**A table of densities of states near the Fermi level for crystals that contain copper**

We calculated the densities of states near the Fermi level of 15 crystals that contain copper with r2SCAN in GPAW 26.7.0 and list the results below. The crystal structures had been relaxed beforehand with PBE. Unlike the other columns, the mean atomic mass comes from the formula, not from the calculations.

```json
[
  {"crystal": "CuAuSn2", "structure": "Imm2", "mean atomic mass (u)": 124.48, "DOS within 0.2 eV of the Fermi level (states/eV per atom)": 0.315},
  {"crystal": "Ti2Cu3IrW2", "structure": "I4mm", "mean atomic mass (u)": 105.78, "DOS within 0.2 eV of the Fermi level (states/eV per atom)": 0.682},
  {"crystal": "CuGe3Te4", "structure": "Cmmm", "mean atomic mass (u)": 98.98, "DOS within 0.2 eV of the Fermi level (states/eV per atom)": 0.393},
  {"crystal": "Al2CuPt", "structure": "P4mm", "mean atomic mass (u)": 78.15, "DOS within 0.2 eV of the Fermi level (states/eV per atom)": 0.241},
  {"crystal": "Al2CuIr", "structure": "P4/mmm", "mean atomic mass (u)": 77.43, "DOS within 0.2 eV of the Fermi level (states/eV per atom)": 0.269},
  {"crystal": "Cu2HgSnO4", "structure": "I-42m", "mean atomic mass (u)": 63.80, "DOS within 0.2 eV of the Fermi level (states/eV per atom)": 0.538},
  {"crystal": "TiGaCu6", "structure": "P4/mmm", "mean atomic mass (u)": 62.36, "DOS within 0.2 eV of the Fermi level (states/eV per atom)": 0.542},
  {"crystal": "LaAl3Cu", "structure": "I4mm", "mean atomic mass (u)": 56.68, "DOS within 0.2 eV of the Fermi level (states/eV per atom)": 0.262},
  {"crystal": "LiCuOs2O6", "structure": "R32", "mean atomic mass (u)": 54.69, "DOS within 0.2 eV of the Fermi level (states/eV per atom)": 0.669},
  {"crystal": "ScCu2IN2", "structure": "I-4m2", "mean atomic mass (u)": 54.49, "DOS within 0.2 eV of the Fermi level (states/eV per atom)": 0.300},
  {"crystal": "Al5Cu4Ag", "structure": "C2/m", "mean atomic mass (u)": 49.70, "DOS within 0.2 eV of the Fermi level (states/eV per atom)": 0.206},
  {"crystal": "NaInCuS3", "structure": "Imm2", "mean atomic mass (u)": 49.59, "DOS within 0.2 eV of the Fermi level (states/eV per atom)": 0.360},
  {"crystal": "AlCu", "structure": "R-3m", "mean atomic mass (u)": 45.26, "DOS within 0.2 eV of the Fermi level (states/eV per atom)": 0.313},
  {"crystal": "Al3Cu", "structure": "Cu3Au type", "mean atomic mass (u)": 36.12, "DOS within 0.2 eV of the Fermi level (states/eV per atom)": 0.341},
  {"crystal": "Al4Cu", "structure": "C2/m", "mean atomic mass (u)": 34.29, "DOS within 0.2 eV of the Fermi level (states/eV per atom)": 0.337}
]
```

Ti2Cu3IrW2 has the highest density of states near the Fermi level in the table, at 0.682 states/eV per atom, and Al5Cu4Ag the lowest, at 0.206 states/eV per atom. No consistent trend links the mean atomic mass to the density of states near the Fermi level here. CuAuSn2 and AlCu are almost alike in density of states near the Fermi level, at 0.315 states/eV per atom and 0.313 states/eV per atom, while their values of mean atomic mass, 124.48 u and 45.26 u, are well apart.